**Table of change in volume per atom and maximum gap near the Fermi level, bromine-doped crystals that contain sulfur**

The table below lists change in volume per atom and maximum gap near the Fermi level for 17 bromine-doped crystals that contain sulfur. All values were calculated with r2SCAN+D3(BJ) in VASP.

| crystal | crystal structure | defect | change in volume (%) | max. gap near the Fermi level (eV) |
|---|---|---|---|---|
| Ga3InS4 | P3m1 | Br-doped, cell of 32 atoms | 0.6 | 0.940 |
| WMo3S8 | Pmm2 | Br-doped, cell of 24 atoms | 1.5 | 0.602 |
| W2TeSe2S | P3m1 | Br-doped, cell of 24 atoms | 0.7 | 0.344 |
| Sn2SeS3 | P3m1 | Br-doped, cell of 24 atoms | 2.0 | 0.866 |
| Hf3Se5S | P3m1 | Br-doped, cell of 36 atoms | -0.2 | 0.519 |
| Mo2Se3S | P3m1 | Br-doped, cell of 24 atoms | 1.6 | 0.618 |
| PtSn2S6 | C2/m | Br-doped, cell of 27 atoms | 2.1 | 1.266 |
| WMo3Se4S4 | R3m | Br-doped, cell of 24 atoms | 0.4 | 0.364 |
| HfSeS | P3m1 | Br-doped, cell of 27 atoms | -0.2 | 1.156 |
| WSnSeS3 | P3m1 | Br-doped, cell of 24 atoms | 0.9 | 0.303 |
| ZrSnSeS3 | P3m1 | Br-doped, cell of 24 atoms | -0.4 | 0.926 |
| ZrHf2Se4S2 | Cm | Br-doped, cell of 27 atoms | 0.6 | 1.016 |
| Mo2TeSe2S | P3m1 | Br-doped, cell of 24 atoms | 0.4 | 0.223 |
| Mo2SeS3 | P2_1/m | Br-doped, cell of 24 atoms | 0.5 | 0.563 |
| W2SeS3 | P3m1 | Br-doped, cell of 36 atoms | 0.0 | 0.288 |
| Ga4Se3S | Pm | Br-doped, cell of 32 atoms | 0.0 | 1.384 |
| WMoSe2S2 | P3m1 | Br-doped, cell of 36 atoms | 0.8 | 0.452 |

Br-doped Ga4Se3S has the largest maximum gap near the Fermi level in the table, at 1.384 eV. Br-doped Mo2TeSe2S has the smallest, at 0.223 eV. There is no clear trend between the change in volume per atom and the maximum gap near the Fermi level here.